# The shear modulus, longitudinal speed of sound, Poisson's ratio and bulk modulus of crystals of two elements

The table below lists the shear modulus, longitudinal speed of sound, Poisson's ratio and bulk modulus of 8 crystals of two elements, all calculated with rev-vdW-DF2 in VASP.

| crystal | structure | shear modulus (GPa) | longitudinal speed of sound (km/s) | Poisson's ratio | bulk modulus (GPa) |
|---|---|---|---|---|---|
| P2O3 | Fd-3m | 5 | 2.65 | 0.25 | 8 |
| As2O3 | Fd-3m | 11 | 2.68 | 0.19 | 14 |
| CdSe | NiAs type | 12 | 3.45 | 0.41 | 65 |
| SnS | NiAs type | 21 | 3.93 | 0.31 | 50 |
| AsN | Cmc2_1 | 33 | 4.12 | 0.17 | 40 |
| NiPd3 | Cu3Au type | 61 | 4.88 | 0.35 | 186 |
| BAs | zinc blende | 123 | 7.64 | 0.15 | 134 |
| SiC | P6_3mc | 187 | 12.08 | 0.16 | 215 |

Looking at the longitudinal speed of sound, the two ends of the range are SiC at 12.08 km/s and P2O3 at 2.65 km/s. Ranking by longitudinal speed of sound and ranking by shear modulus produce the same sequence of crystals.